I ran WC calculations in FLEUR for 8 crystals that contain indium. The table gives their minimum direct gap and effective hole mass. The structures were not relaxed with the method used here. That step was done with PBEsol. The mean atomic mass column comes straight from the formula, not from any calculation.

```
crystal           mean atomic mass (u)  minimum direct gap (eV)  hole mass (mₑ)
InAlSb2 (P-4m2)                     96                      0.5             0.1
In4SeS3 (Pm)                        79                      1.3             0.3
GaIn3P4 (P-43m)                     67                      0.7             0.1
GaInP2 (R3m)                        62                      0.6             0.2
ScIn2N3 (P-3m1)                     53                      1.2             0.4
YSc2InN4 (I-4m2)                    44                      0.7             0.4
InF3 (R-3c)                         43                      4.3             3.0
Sc2InN3 (P-3m1)                     41                      2.1             0.4
```

Crystals with a larger minimum direct gap mostly have a larger effective hole mass as well. It is a tendency, not a strict rule. Against this, In4SeS3 has a larger minimum direct gap than YSc2InN4 (1.3 eV against 0.7 eV). Its effective hole mass, 0.3 mₑ, is smaller than that of YSc2InN4, 0.4 mₑ.